Results for crystals of three elements: density, bulk modulus, volume per atom and longitudinal speed of sound

Each row of the table is one of 11 crystals of three elements. The columns give the density, bulk modulus, volume per atom and longitudinal speed of sound. All entries were obtained with PET-OMat-S in UPET.

```
crystal    structure  density (g/cm³)  bulk modulus (GPa)  volume per atom (Å³)  longitudinal speed of sound (km/s)
Al3As2N        I-4m2             3.73                  91                18.169                                6.63
In2Ni3Bi2       C2/m             9.78                  84                19.986                                3.58
HfVGe2          R-3m             8.75                 131                17.776                                4.47
NiCu2Ag        P-3m1             9.28                 136                13.132                                4.62
Sc5ZrN6         C2/m             4.77                 204                11.612                                9.34
Ru2WMo        P4/mmm            13.41                 275                14.923                                5.63
TaCoCu          Imma            12.74                 189                13.188                                4.83
ThCr2Si2      I4/mmm             7.57                 126                17.204                                5.23
TiTaCo2       P4/mmm            10.63                 190                13.541                                5.06
YAl3N4          Cmmm             4.64                 202                10.104                                9.07
LaPdPt4         Cmmm            14.99                 163                18.931                                4.09
```

The bulk modulus ranges from 84 GPa for In2Ni3Bi2 to 275 GPa for Ru2WMo. The table shows a tendency. A higher bulk modulus usually comes with a smaller volume per atom. An exception appears with Ru2WMo and NiCu2Ag. With 275 GPa, Ru2WMo has the higher bulk modulus, while NiCu2Ag has 136 GPa. The volume per atom of Ru2WMo, 14.923 Å³, is larger than the 13.132 Å³ of NiCu2Ag. A further counterexample is LaPdPt4 compared with ThCr2Si2. The bulk modulus of LaPdPt4 is 163 GPa. The bulk modulus of ThCr2Si2 is 126 GPa. Even so, the volume per atom of LaPdPt4 is larger: 18.931 Å³ for LaPdPt4 against 17.204 Å³ for ThCr2Si2.